### Computed band gaps for a set of crystals that contain oxygen

Listed below are the band gaps of 11 crystals that contain oxygen, as obtained from calculations at the LDA (VWN) level with FLEUR. The geometries were taken from an earlier relaxation with r2SCAN. The mean atomic mass requires no calculation of the kind reported here, since it is fixed by the chemical formula. It is known that LDA (VWN) usually gives band gaps smaller than those measured.

\begin{tabular}{lrrr}
\hline
crystal & structure & band gap (eV) & mean atomic mass (u) \\
\hline
ZrHfO4 & R-3m & 3.32 & 55.62 \\
La2MgTiO6 & R-3 & 3.19 & 44.60 \\
SrO & rock salt & 3.17 & 51.81 \\
Ca3ZnO4 & Imm2 & 2.15 & 31.20 \\
Sr3SeO2 & P-3m1 & 1.52 & 62.30 \\
AgBiO2 & R-3m & 0.82 & 87.21 \\
NaLiBi2O6 & R32 & 0.58 & 54.39 \\
LaTaN2O & Fmmm & 0.55 & 72.77 \\
RuGeO4 & Cmmm & 0.00 & 39.62 \\
HfTiW2O8 & Pmmm & 0.00 & 60.17 \\
TiWO4 & Pmn2\_1 & 0.00 & 49.28 \\
\hline
\end{tabular}

No consistent tendency in the band gap can be read from the mean atomic mass for this set of crystals.